**Results for crystals of space group P3m1: band gaps**

The band gaps of 7 crystals of space group P3m1 were computed in GPAW at the LDA level and are listed here. Before these calculations, all structures had been relaxed with PBE. Of the quantities shown, the mean atomic mass is the one set by the formula alone.

| crystal | band gap (eV) | mean atomic mass (u) |
|---|---|---|
| Ge2SnTeSe2 | 0.38 | 91.59 |
| ZnInNiSb | 0.00 | 90.16 |
| Cd3HgS4 | 0.28 | 83.26 |
| Si3Ge5 | 0.27 | 55.93 |
| Mg3TeSeS | 1.22 | 51.92 |
| HfSi4C5 | 1.01 | 35.09 |
| Si3GeC2 | 0.00 | 30.15 |

The mean atomic mass does not follow the band gap in any clear way here. Of the crystals listed, 3 contain germanium. Their mean band gap is 0.22 eV, while that of the others is 0.63 eV.